# Volumes per atom of crystals that contain antimony

Consider the 12 crystals that contain antimony in the table below, whose volumes per atom have been obtained from PBEsol calculations run in Quantum ESPRESSO 7.5. The mean atomic mass is fixed by the formula, so it is not among the calculated results.

| crystal | volume per atom (Å³) | mean atomic mass (u) |
|---|---|---|
| AlGaInSb3 (P3m1) | 30.664 | 96.13 |
| Hf4Sb4C (I4/mmm) | 29.115 | 134.78 |
| TlSb2 (P6/mmm) | 27.639 | 149.30 |
| Ga4Sb3As (P-43m) | 27.029 | 89.89 |
| Al3Sb2As (I-4m2) | 26.947 | 66.56 |
| AlGaIn2SbAs3 (Cm) | 26.916 | 84.11 |
| NaSbF6 (Fm-3m) | 18.703 | 32.34 |
| Ta3Sb (Pm-3n) | 17.978 | 166.15 |
| B4Sb2AsP (P-42m) | 15.051 | 49.08 |
| B4SbAs2P (P-42m) | 14.062 | 43.23 |
| BaTaSbO6 (F-43m) | 13.978 | 59.56 |
| B7Sb2As2P3 (R3m) | 13.877 | 40.14 |

The mean atomic mass and the volume per atom tend to rise together: where the mean atomic mass is higher, the volume per atom is usually larger too. A case that runs against it is Ta3Sb, whose mean atomic mass of 166.15 u exceeds the 89.89 u of Ga4Sb3As, while its volume per atom of 17.978 Å³ is smaller than the value for Ga4Sb3As, 27.029 Å³.

Likewise, BaTaSbO6 has a higher mean atomic mass than NaSbF6 (59.56 u versus 32.34 u), but its volume per atom is smaller, with 13.978 Å³ for BaTaSbO6 compared with 18.703 Å³ for NaSbF6. Taking the 3 crystals that contain boron as one group, we find a mean volume per atom of 14.330 Å³, and for all other crystals 24.330 Å³. The volume per atom is largest for AlGaInSb3, at 30.664 Å³, and smallest for B7Sb2As2P3, at 13.877 Å³.